We calculated the densities of states near the Fermi level of 8 crystals of space group I4/mmm with PBEsol in VASP 6.6.1 and give the results in the table. Structural relaxation was done first, with PBE, and the calculations here were run on the resulting structures. Unlike the other columns, the mean atomic mass comes from the formula, not from the calculations.

\begin{tabular}{lrr}
\hline
crystal & DOS within 0.2 eV of the Fermi level (states/eV per atom) & mean atomic mass (u) \\
\hline
Y2InPb5 & 0.571 & 166.08 \\
PdIr2 & 1.336 & 163.62 \\
LaIr2Si2 & 0.375 & 115.90 \\
Bi2TeO2 & 0.056 & 115.51 \\
CuAgSn & 0.338 & 96.71 \\
BaCo2As2 & 0.782 & 81.01 \\
KFe2As2 & 0.859 & 60.13 \\
Sr2VO4 & 0.337 & 41.45 \\
\hline
\end{tabular}

Knowing the mean atomic mass of a crystal in this set says little about its density of states near the Fermi level. The mean atomic mass is almost equal for Y2InPb5 (166.08 u) and PdIr2 (163.62 u), but the density of states near the Fermi level is 0.571 states/eV per atom for the first and 1.336 states/eV per atom for the second. Of the crystals in the table, PdIr2 has the highest density of states near the Fermi level, 1.336 states/eV per atom, and Bi2TeO2 the lowest, 0.056 states/eV per atom.